Distance to the site's neighbours and change in volume per atom of point defects in crystals that contain zinc

In this example, 8 point defects in crystals that contain zinc are compared. Their distance to the site's neighbours and change in volume per atom were calculated with PET-OMat-S, using UPET 0.3.1.

```
crystal     crystal structure                                          defect  mean distance to neighbours (Å)  change in volume (%)
ZnS                    P6_3mc                                        16.7% Br                           2.7681                  6.93
MgZnSiO4                   Cm                      Ga-doped, cell of 28 atoms                           1.8902                  2.33
Zn2SeS                   P3m1  25% As, +3% biaxial strain in the (0001) plane                           2.4308                  0.89
InGaZnO4                  R3m                      Se-doped, cell of 28 atoms                           2.1683                  0.18
Zn4SeS3                  Amm2                      Cl-doped, cell of 32 atoms                           2.5896                 −0.07
Cu2ZnSnSe4                I-4                                        12.5% Ir                           2.4144                 −1.04
Y2ZnSe4                spinel                                        12.5% Zr                           2.7413                 −1.24
ZnHgS2                     Cm                      Al-doped, cell of 36 atoms                           2.3336                 −1.36
```

The change in volume per atom does not follow the distance to the site's neighbours in any clear way for the crystals listed here. If ZnS with 16.7% Br is compared with Y2ZnSe4 with 12.5% Zr, almost equal values of distance to the site's neighbours are found, 2.7681 Å and 2.7413 Å. The change in volume per atom is clearly different, though: 6.93 % and −1.24 %.